# Worked example: density, formation energy and lattice parameter a of crystals of space group Immm that contain boron

For this exercise we take 9 crystals of space group Immm that contain boron and tabulate their density, formation energy and lattice parameter a, values that were calculated with PET-OMat-S using UPET. The mean atomic mass is simply obtained from the formula of each crystal, not from the calculations.

| crystal | density (g/cm³) | formation energy (eV/atom) | a (Å) | mean atomic mass (u) |
|---|---|---|---|---|
| MgAlB4 | 2.93 | -0.10 | 3.0413 | 15.75 |
| ScTiB4 | 4.06 | -0.93 | 3.0853 | 22.68 |
| ZrNbB4 | 6.43 | -0.86 | 3.1517 | 37.90 |
| Fe2MoB4 | 7.18 | -0.39 | 2.9846 | 35.84 |
| Co2MoB4 | 7.41 | -0.40 | 3.0306 | 36.72 |
| Hf4TiB5 | 9.93 | -0.39 | 3.3883 | 81.59 |
| HfTaB4 | 11.68 | -0.85 | 3.1277 | 67.11 |
| NiW2B2 | 14.25 | -0.43 | 3.1969 | 89.60 |
| CoW2B2 | 14.41 | -0.46 | 3.1946 | 89.65 |

The lattice parameter a and the mean atomic mass tend to rise together: where the lattice parameter a is larger, the mean atomic mass is usually higher too. A case that runs against it is MgAlB4, whose lattice parameter a of 3.0413 Å exceeds the 2.9846 Å of Fe2MoB4, while its mean atomic mass of 15.75 u is lower than the value for Fe2MoB4, 35.84 u. Of all the crystals in the table, Hf4TiB5 has the largest lattice parameter a, 3.3883 Å, and Fe2MoB4 the smallest, 2.9846 Å.